### Table of minimum direct gaps for crystals of four elements

For 18 crystals of four elements, the table gives the minimum direct gaps as we calculate them with LDA, using GPAW. The crystal structures come from an earlier relaxation with r2SCAN+D3(BJ). We add the mean atomic mass from the formula. It is not a result of the calculations.

```
crystal              minimum direct gap (eV)  mean atomic mass (u)
WMoTe2Se2 (P-6m2)                      0.731                115.49
W3MoTe2Se6 (Pmm2)                      0.874                114.71
In4TeSeS2 (Cm)                         0.395                 91.25
Mo2TeSe2S (Pm)                         0.959                 84.92
WMoTeS3 (Cm)                           1.239                 83.93
WMoTeS3 (Pm)                           1.486                 83.93
Zr2HfSe3S3 (P3m1)                      1.034                 77.11
Mo4TeSe4S3 (P3m1)                      0.657                 76.96
SrBiS2F (P4/nmm)                       0.646                 75.94
WMoSeS3 (Cm)                           1.561                 75.82
HfSn2SeS5 (P3m1)                       1.130                 72.80
Cs2CdCl2F2 (P4/mmm)                    3.564                 69.59
Zr2Sn2SeS7 (P3m1)                      1.105                 60.27
Rb2CdCl2F2 (P4/mmm)                    3.684                 56.03
Na2CdCl2F2 (P4/mmm)                    3.634                 38.18
LiNbSe2O7 (Cmcm)                       2.425                 33.62
Li2MgCdF6 (P4/mmm)                     4.715                 26.46
Li2MgZnF6 (P4/mmm)                     5.389                 21.76
```

As a tendency, the table pairs a larger minimum direct gap with a lower mean atomic mass. The tendency does not hold for Mo2TeSe2S and SrBiS2F. Although Mo2TeSe2S has the larger minimum direct gap of the two, 0.959 eV against 0.646 eV, its mean atomic mass of 84.92 u is higher than the 75.94 u of SrBiS2F.